Sheets that contain aluminium: in-plane Young's modulus, electron affinity and mean nearest-neighbour distance

This record gives calculated in-plane Young's modulus, electron affinity and mean nearest-neighbour distance for 8 sheets that contain aluminium. The calculations were run in GPAW 26.7.0 with PBEsol.

| crystal | in-plane Young's modulus (N/m) | electron affinity (eV) | mean nearest-neighbour distance (Å) |
|---|---|---|---|
| AlP | 56.15 | 3.1 | 2.267 |
| Al3P2N | 68.08 | 3.0 | 1.962 |
| Al3BP4 | 68.62 | 4.0 | 2.059 |
| AlBAs2 | 72.52 | 3.7 | 2.056 |
| CaAl2S4 | 95.47 | 3.7 | 2.296 |
| MgAl2S4 | 109.46 | 3.3 | 2.266 |
| ZnAl2S4 | 116.46 | 3.6 | 2.260 |
| BeAl2S4 | 124.70 | 3.5 | 2.238 |

CaAl2S4 came out with the largest mean nearest-neighbour distance, 2.296 Å. At the other end, Al3P2N gave 1.962 Å. The data showed no consistent trend between the mean nearest-neighbour distance and the in-plane Young's modulus. AlP and ZnAl2S4 had nearly the same mean nearest-neighbour distance (2.267 Å and 2.260 Å) but clearly different in-plane Young's modulus: 56.15 N/m against 116.46 N/m.